We calculated the band gap and effective hole mass of 19 crystals of space group Pm. The calculations used LDA and were run in CP2K 2026.2. The crystal structures were relaxed beforehand with another method, PBEsol. The mean atomic mass comes from the formula, not from the calculations.

```
crystal	mean atomic mass (u)	band gap (eV)	hole mass (mₑ)
Mg5Zn3Cd2Te10	90.92	1.249	0.298
Zn6Cd2TeSeS6	63.50	0.438	0.273
NaLaZn3CdP4	59.43	0.389	0.259
Al3InAs4	61.93	1.051	0.200
Al6GaInN8	28.66	2.567	0.880
Zn6Te3Se2S	80.42	0.829	0.195
Al3InP4	39.96	1.468	0.355
Si5GeN8	23.22	3.971	1.028
Ga3AlN4	36.52	2.404	0.565
Al5InSb6	81.69	0.969	0.159
MgZn4Hg3S8	71.50	0.538	0.278
Mg3CdO4	31.17	1.570	1.070
YAlGa2N4	38.92	1.641	2.153
NaLaZn2Cd2P4	64.14	0.580	0.225
ScAlGa2N4	33.43	2.651	1.361
Al3Ga3In2N8	39.49	1.171	0.610
Sc2Al3B3N8	19.71	1.960	1.358
Si3Ge3N8	29.59	3.485	1.189
Mg7ZnCd2Te10	86.82	1.416	0.320
```

- Crystals with a larger effective hole mass mostly have a larger band gap as well.
- YAlGa2N4 and Si5GeN8 go against this. YAlGa2N4 has a larger effective hole mass (2.153 mₑ against 1.028 mₑ), yet its band gap is smaller (1.641 eV against 3.971 eV).
- The 8 crystals that contain nitrogen have a mean effective hole mass of 1.143 mₑ. The others have a mean of 0.330 mₑ.
- Of all crystals in the table, YAlGa2N4 has the largest effective hole mass and Al5InSb6 the smallest.